Table 1 lists the maximum shift of a host atom and maximum gap near the Fermi level of 14 nitrogen vacancies, calculated at the r2SCAN level with VASP.

| crystal | crystal structure | defect | max. shift of a host atom (Å) | max. gap near the Fermi level (eV) |
|---|---|---|---|---|
| ScAlN2 | Cm | N vacancy (site 1 of 6), cell of 35 atoms | 0.096 | 0.5 |
| Si5GeN8 | I-4 | N vacancy (next to 3 Si), cell of 27 atoms | 0.165 | 1.3 |
| Si3Ge3N8 | P3 | N vacancy (site 6 of 8), cell of 27 atoms | 0.060 | 2.7 |
| SiGe5N8 | Pm | N vacancy (site 3 of 8), cell of 27 atoms | 0.159 | 0.7 |
| Sc3AlN4 | P2/m | N vacancy (site 6 of 6), cell of 31 atoms | 0.071 | 0.4 |
| YScIn2N4 | Pmm2 | N vacancy (site 1 of 4), cell of 31 atoms | 0.099 | 0.9 |
| Sc2Al3InN6 | Cm | N vacancy (next to 2 Al, 2 In and 2 Sc), cell of 35 atoms | 0.185 | 1.5 |
| Sc3Al4GaN8 | Cm | N vacancy (site 4 of 8), cell of 31 atoms | 0.089 | 0.8 |
| Al2GaIn3N6 | P3m1 | N vacancy (site 2 of 6), cell of 35 atoms | 0.057 | 0.8 |
| YSc4N5 | C2/m | N vacancy (next to 5 Sc and 1 Y), cell of 29 atoms | 0.099 | 0.7 |
| ZnGeN2 | R-3m | N vacancy, cell of 27 atoms | 0.219 | 1.0 |
| Sc4InN5 | R-3m | N vacancy (site 2 of 3), cell of 29 atoms | 0.117 | 0.6 |
| Y2Sc3N5 | C2/m | N vacancy (next to 2 Sc and 4 Y), cell of 29 atoms | 0.112 | 0.7 |
| YSc2InN4 | I4/mmm | N vacancy (next to 1 In, 4 Sc and 1 Y), cell of 31 atoms | 0.210 | 0.5 |

Comparing the maximum gap near the Fermi level with the maximum shift of a host atom across the table reveals no clear trend. Among the crystals listed, the largest maximum shift of a host atom is found for the N vacancy in ZnGeN2, at 0.219 Å, while the N vacancy in Al2GaIn3N6 has the smallest, at 0.057 Å.